I used GPAW with PBE to calculate the defect formation energy and maximum shift of a host atom for 9 point defects in crystals that contain aluminium. The table gives the values I obtained.

```
crystal      crystal structure                                                defect  defect formation energy (eV)  max. shift of a host atom (Å)
AlGa3Bi2As2               P3m1     Al-on-Ga antisite (site 2 of 3), cell of 32 atoms                        -0.145                           0.02
ZnAl                      R-3m                   Zn-on-Al antisite, cell of 50 atoms                         0.094                           0.01
AlGaInAs3                 Imm2  As vacancy (next to 2 Al and 2 In), cell of 29 atoms                         2.818                           0.57
TiAl                    P4/mmm                          Ti vacancy, cell of 31 atoms                         1.943                           0.05
Al                         fcc                     Al interstitial, cell of 28 atoms                         3.985                           1.13
Na2Al2SiGe                P4mm                   Na-on-Ge antisite, cell of 24 atoms                         1.952                           0.35
AlGa5As6                  C222  As vacancy (next to 1 Al and 3 Ga), cell of 23 atoms                         3.143                           0.47
Al4In                   I4/mmm                      B interstitial, cell of 26 atoms                         1.036                           0.25
Al3Ag               Cu3Au type                   Ag-on-Al antisite, cell of 32 atoms                        -0.463                           0.03
```

The maximum shift of a host atom ranges from 0.01 Å for the Zn-on-Al antisite in ZnAl to 1.13 Å for the Al interstitial in Al. There is a rough trend in the table. The crystals with a higher defect formation energy usually also have a larger maximum shift of a host atom. I noticed at least one case that does not fit. With 0.094 eV, the defect formation energy of the Zn-on-Al antisite in ZnAl is higher than the -0.463 eV of the Ag-on-Al antisite in Al3Ag, but the maximum shift of a host atom of the Zn-on-Al antisite in ZnAl is smaller, at 0.01 Å against 0.03 Å.

The defect energies are for neutral defects, with atoms taken from or added to the pure elements.